Listed below are 12 crystals that contain antimony with their minimum direct gap and mean nearest-neighbour distance, as obtained from r2SCAN+D3(BJ)-ATM calculations in the unnamed code.

| crystal | structure | minimum direct gap (eV) | mean nearest-neighbour distance (Å) |
|---|---|---|---|
| RbSbF6 | R-3 | 6.318 | 2.02 |
| K2Al2Sb2O7 | P-3m1 | 4.033 | 1.95 |
| BSbO4 | I4_1/amd | 2.507 | 1.57 |
| B6Sb5P | P31m | 1.256 | 2.13 |
| BiSbS3 | P2_1/m | 1.019 | 2.60 |
| Al2GaSb3 | P3m1 | 0.932 | 2.65 |
| Ga3Sb2P | Imm2 | 0.575 | 2.45 |
| Ga3SbAs2 | I-4m2 | 0.530 | 2.49 |
| Ga3Sb2P | I-4m2 | 0.508 | 2.52 |
| AlGa2InSb4 | Amm2 | 0.476 | 2.67 |
| AgSbS | Pnma | 0.336 | 2.46 |
| Al2GaIn2Sb5 | R3m | 0.285 | 2.69 |

BSbO4 has the smallest mean nearest-neighbour distance in the table, at 1.57 Å. The largest mean nearest-neighbour distance, 2.69 Å, is found for Al2GaIn2Sb5. Where the minimum direct gap is larger, the mean nearest-neighbour distance is mostly smaller. The tendency does not hold in every case. Compare Al2GaSb3 and AgSbS: the former has the larger minimum direct gap (0.932 eV against 0.336 eV), but its mean nearest-neighbour distance is larger (2.65 Å against 2.46 Å).